### Crystals of two elements: bulk modulus, transverse speed of sound and elastic constant C33

We calculated the bulk modulus, transverse speed of sound and elastic constant C33 of 8 crystals of two elements. The method was PET-OMAD-S, and the program was UPET.

```
crystal           bulk modulus (GPa)  transverse speed of sound (km/s)  C33 (GPa)
Si7C (P3m1)                     99.4                             4.760     245.02
MoO3 (P4/nmm)                  105.0                             3.972      80.33
W3As4 (I4/mmm)                 158.7                             2.763     229.46
InP (wurtzite)                  63.6                             2.506     119.30
Ti2Ag (I4/mmm)                 104.1                             2.155     141.69
TaCu (P4/mmm)                  176.7                             2.138     258.07
BaHg (CsCl type)                26.6                             1.312      48.24
PbBi (P4/mmm)                   49.9                             0.904      59.26
```

The elastic constant C33 of TaCu is the highest in this set, at 258.07 GPa. At the other end, BaHg has an elastic constant C33 of 48.24 GPa. Sorting by elastic constant C33 roughly sorts the crystals by bulk modulus as well. Where the elastic constant C33 is higher, the bulk modulus is usually higher. An example against the trend is Si7C. Its elastic constant C33 of 245.02 GPa exceeds the 80.33 GPa of MoO3. Its bulk modulus of 99.4 GPa is nonetheless lower than that of MoO3, which is 105.0 GPa.